# Worked example: longitudinal speed of sound and volume per atom of crystals of space group Imm2

Using PET-MAD-S 1.6 as implemented in UPET 0.3.1, the longitudinal speed of sound and volume per atom were calculated for 9 crystals of space group Imm2. The results are shown below. Unlike the other columns, the mean atomic mass comes straight from the formula and not from the calculations.

```
crystal     mean atomic mass (u)  longitudinal speed of sound (km/s)  volume per atom (Å³)
TaNb5P6                    69.28                                6.47                15.940
Ga5P4N                     48.65                                6.16                18.172
Al5As4P                    46.56                                6.02                22.430
Al5SbAs2P2                 46.85                                5.99                23.124
Be4CdSe4S                  49.64                                5.43                18.592
Ga5As4P                    67.93                                4.89                22.279
In5As4P                    90.48                                4.09                27.854
Al2GaBi2P                  95.44                                3.98                27.806
BaSrBi                    144.64                                2.89                41.986
```

Of the crystals in the table, TaNb5P6 has the highest longitudinal speed of sound, 6.47 km/s, and BaSrBi the lowest, 2.89 km/s. Crystals with a higher longitudinal speed of sound mostly have a smaller volume per atom.

A case that runs against it is Al5As4P, whose longitudinal speed of sound of 6.02 km/s exceeds the 5.43 km/s of Be4CdSe4S, while its volume per atom of 22.430 Å³ is larger than the value for Be4CdSe4S, 18.592 Å³. Likewise, Al5SbAs2P2 and Ga5As4P do not follow the tendency. For Al5SbAs2P2 we find a longitudinal speed of sound of 5.99 km/s and a volume per atom of 23.124 Å³, for Ga5As4P a longitudinal speed of sound of 4.89 km/s and a volume per atom of 22.279 Å³. So Al5SbAs2P2 has the higher longitudinal speed of sound, while its volume per atom is larger. Consider Al5As4P 6.02 km/s, Ga5As4P 4.89 km/s, In5As4P 4.09 km/s. Here a single element moves down its group, and the longitudinal speed of sound becomes smaller at each step.